Crystals of space group P3m1 and their minimum optical phonon frequency and volume per atom

The minimum optical phonon frequency and volume per atom given below for 10 crystals of space group P3m1 were obtained from LDA calculations performed with CP2K 2026.2.

| crystal | min. optical phonon at Γ (cm⁻¹) | volume per atom (Å³) |
|---|---|---|
| AlGaInAs3 | 43.89 | 24.0 |
| Ga2InSb3 | 33.35 | 29.8 |
| MgZn2S3 | 58.63 | 19.9 |
| Mo2TeSe2S | 28.21 | 20.1 |
| AlIn2AsN2 | 28.44 | 16.7 |
| ZnCdTe2 | 33.84 | 30.4 |
| Ga2SbAs | 47.05 | 25.0 |
| Mo2TeSeS2 | 31.51 | 19.3 |
| Hg4TeSeS2 | 12.60 | 27.8 |
| Al2Sb2AsP3 | -43.23 | 24.4 |

The data do not reveal any clear connection between the volume per atom and the minimum optical phonon frequency. Across the table, the volume per atom is largest for ZnCdTe2 (30.4 Å³) and smallest for AlIn2AsN2 (16.7 Å³). With a volume per atom of 24.0 Å³ for AlGaInAs3 and 24.4 Å³ for Al2Sb2AsP3, the two crystals are almost equal in this respect, but the minimum optical phonon frequency is 43.89 cm⁻¹ for AlGaInAs3 and -43.23 cm⁻¹ for Al2Sb2AsP3. Any negative phonon frequency in the table should be read as an imaginary one, indicating that the structure is not stable as given.